Calculated mean nearest-neighbour distance and shear modulus of crystals that contain chlorine

The table lists mean nearest-neighbour distance and shear modulus for 11 crystals that contain chlorine, calculated with PET-MAD-S 1.6 in UPET.

| crystal | structure | mean nearest-neighbour distance (Å) | shear modulus (GPa) |
|---|---|---|---|
| Cs2Pb2Br3Cl3 | Amm2 | 3.055 | 8.58 |
| CsSnI2Cl | Pmmm | 3.197 | 7.58 |
| LiTaNCl | P-6m2 | 2.264 | 37.59 |
| Cs2AuPCl6 | P4/mmm | 2.678 | 14.88 |
| CsRbCl2 | P4/mmm | 3.473 | 10.04 |
| CsScCl3 | cubic perovskite | 2.778 | 21.37 |
| RbPbIBrCl | Pmmm | 3.167 | 8.28 |
| CsScBr2Cl | P4/mmm | 2.860 | 18.02 |
| Ga2AsCl | Pmn2_1 | 2.423 | 13.04 |
| Cs2NaLaCl6 | Fm-3m | 2.960 | 10.31 |
| Ca2AsCl | P3m1 | 2.832 | 9.66 |

CsRbCl2 shows the largest mean nearest-neighbour distance here (3.473 Å), while LiTaNCl shows the smallest (2.264 Å). Where the mean nearest-neighbour distance is larger, the shear modulus is usually lower. Compared with Cs2Pb2Br3Cl3, CsRbCl2 has a larger mean nearest-neighbour distance (3.473 Å, 3.055 Å) and still a higher shear modulus (10.04 GPa, 8.58 GPa). In a further exception, the mean nearest-neighbour distance of CsScCl3 is larger than that of Ga2AsCl, 2.778 Å against 2.423 Å, while its shear modulus is higher, 21.37 GPa against 13.04 GPa.